# Calculated maximum shift of a host atom and density of states near the Fermi level of point defects in crystals that contain aluminium

The table below lists the maximum shift of a host atom and density of states near the Fermi level of 8 point defects in crystals that contain aluminium, all calculated with PBE in CP2K 2026.2.

| crystal | crystal structure | defect | max. shift of a host atom (Å) | DOS within 0.4 eV of the Fermi level (states/eV per atom) |
|---|---|---|---|---|
| LaAlRu | Imma | Ru vacancy, +2.25% biaxial strain in the (001) plane, cell of 23 atoms | 0.242 | 0.695 |
| TiAl4Cu | Cmmm | Al-on-Cu antisite, cell of 24 atoms | 0.074 | 0.527 |
| CaAl2 | cubic Laves | Al-on-Ca antisite, cell of 24 atoms | 0.124 | 0.504 |
| AlGaNi2 | Heusler | Al-on-Ni antisite, cell of 32 atoms | 0.114 | 0.397 |
| SrAl4 | I4/mmm | Al vacancy (4-fold site), cell of 24 atoms | 0.213 | 0.327 |
| CaAl9CoAu | P-6m2 | Co interstitial, cell of 25 atoms | 0.726 | 0.326 |
| Al4CuIrRu2 | Pmmm | Al-on-Ir antisite, cell of 32 atoms | 0.091 | 0.321 |
| TiNb2Al9 | C2/m | C interstitial, cell of 37 atoms | 0.100 | 0.235 |

At one end of the range lies the Co interstitial in CaAl9CoAu, with a maximum shift of a host atom of 0.726 Å. At the other lies the Al-on-Cu antisite in TiAl4Cu, with 0.074 Å. Within this set, the density of states near the Fermi level and the maximum shift of a host atom do not follow each other in any clear way.